Calculated density, formation energy and mean nearest-neighbour distance of crystals that contain antimony

We calculate the density, formation energy and mean nearest-neighbour distance of 15 crystals that contain antimony with RPBE, using SIESTA 5.4.2, and collect the values in the table below.

```json
[
  {"crystal": "Hf6BiSb", "structure": "P-6m2", "density (g/cm³)": 12.7, "formation energy (eV/atom)": -0.050, "mean nearest-neighbour distance (Å)": 3.1221},
  {"crystal": "Ru2BSb", "structure": "P2_1", "density (g/cm³)": 8.6, "formation energy (eV/atom)": 0.223, "mean nearest-neighbour distance (Å)": 2.2523},
  {"crystal": "Pd3Sb2Se2", "structure": "C2/m", "density (g/cm³)": 7.7, "formation energy (eV/atom)": -0.332, "mean nearest-neighbour distance (Å)": 2.6179},
  {"crystal": "Li2PbSbN", "structure": "P4/mmm", "density (g/cm³)": 6.1, "formation energy (eV/atom)": 0.016, "mean nearest-neighbour distance (Å)": 2.4540},
  {"crystal": "InAlSb2", "structure": "Pmm2", "density (g/cm³)": 5.9, "formation energy (eV/atom)": 0.090, "mean nearest-neighbour distance (Å)": 2.9856},
  {"crystal": "Pb2BiSbS6", "structure": "C2/m", "density (g/cm³)": 5.6, "formation energy (eV/atom)": -0.265, "mean nearest-neighbour distance (Å)": 2.6936},
  {"crystal": "Ga6InSb7", "structure": "R3m", "density (g/cm³)": 5.0, "formation energy (eV/atom)": -0.189, "mean nearest-neighbour distance (Å)": 2.7486},
  {"crystal": "AlGa5Sb5P", "structure": "Cm", "density (g/cm³)": 4.7, "formation energy (eV/atom)": -0.196, "mean nearest-neighbour distance (Å)": 2.6318},
  {"crystal": "KSbO2", "structure": "R-3m", "density (g/cm³)": 4.5, "formation energy (eV/atom)": -1.126, "mean nearest-neighbour distance (Å)": 2.5362},
  {"crystal": "AlSb", "structure": "wurtzite", "density (g/cm³)": 4.0, "formation energy (eV/atom)": -0.211, "mean nearest-neighbour distance (Å)": 2.7155},
  {"crystal": "AlSb", "structure": "zinc blende", "density (g/cm³)": 4.0, "formation energy (eV/atom)": -0.219, "mean nearest-neighbour distance (Å)": 2.7187},
  {"crystal": "YGeSbS4", "structure": "I-4m2", "density (g/cm³)": 4.0, "formation energy (eV/atom)": -0.775, "mean nearest-neighbour distance (Å)": 2.7534},
  {"crystal": "Al2SbAs", "structure": "P-4m2", "density (g/cm³)": 3.8, "formation energy (eV/atom)": -0.336, "mean nearest-neighbour distance (Å)": 2.5835},
  {"crystal": "Al3SbAsP", "structure": "P3m1", "density (g/cm³)": 3.4, "formation energy (eV/atom)": -0.400, "mean nearest-neighbour distance (Å)": 2.4887},
  {"crystal": "Na3Li3Sb2", "structure": "P3m1", "density (g/cm³)": 2.6, "formation energy (eV/atom)": -0.486, "mean nearest-neighbour distance (Å)": 2.9957}
]
```

KSbO2 marks the lower end of the formation energy values with -1.126 eV/atom, and Ru2BSb the upper end with 0.223 eV/atom. In general, the formation energy rises with the density, although not in every case. Counter to this tendency, the formation energy of Pd3Sb2Se2 (-0.332 eV/atom) is lower than that of Ga6InSb7 (-0.189 eV/atom), even though the density of Pd3Sb2Se2 is higher (7.7 g/cm³ vs 5.0 g/cm³). Volumes from RPBE tend to come out slightly above measured values, which makes the densities slightly too low.